The table below lists the maximum zone-centre phonon frequency without LO shift, mean nearest-neighbour distance, minimum optical phonon frequency and density of 10 crystals that contain sulfur, calculated with PET-OMat-S in UPET.

```
crystal	max. phonon at Γ, no LO shift (cm⁻¹)	mean nearest-neighbour distance (Å)	min. optical phonon at Γ (cm⁻¹)	density (g/cm³)
GeSb2S4 (I-4m2)	221.20	2.708	-169	4.5
CrSnS4 (Cmmm)	345.55	2.394	-163	4.0
Ge2Sn2TeS3 (Pmmm)	216.89	2.845	-163	5.1
Sc2AgS4 (I4/mmm)	394.77	2.339	-160	3.5
HfPbSO2 (P4/mmm)	465.41	2.341	-150	8.4
Sc2Ge2Te3S2 (Cm)	264.47	2.653	-119	4.7
SrHfSb2S2 (P4mm)	274.38	2.765	-103	6.4
HfMoS5 (I4mm)	490.05	2.292	-75	3.0
FeCuS2O8 (C2/m)	1091.12	1.571	71	3.6
BeSnS2 (P-4m2)	499.24	2.314	105	3.7
```

At 105 cm⁻¹, the minimum optical phonon frequency of BeSnS2 is the highest listed here. The lowest value, -169 cm⁻¹, is that of GeSb2S4. As a rule, though with some exceptions, the crystals with the higher minimum optical phonon frequencies also have the higher maximum zone-centre phonon frequencies without LO shift. Not every pair follows the pattern. For Sc2Ge2Te3S2 and CrSnS4, the minimum optical phonon frequencies are -119 cm⁻¹ and -163 cm⁻¹, so Sc2Ge2Te3S2 has the higher minimum optical phonon frequency, yet the maximum zone-centre phonon frequencies without LO shift are 264.47 cm⁻¹ and 345.55 cm⁻¹, and the maximum zone-centre phonon frequency without LO shift of Sc2Ge2Te3S2 is the lower one. A further case of this kind is SrHfSb2S2 compared with Sc2AgS4. Although SrHfSb2S2 has the higher minimum optical phonon frequency of the two, at -103 cm⁻¹ against -160 cm⁻¹, its maximum zone-centre phonon frequency without LO shift is lower, at 274.38 cm⁻¹ against 394.77 cm⁻¹. Negative entries in the phonon table are used to denote imaginary frequencies. Where such a frequency appears, the structure is not stable as given.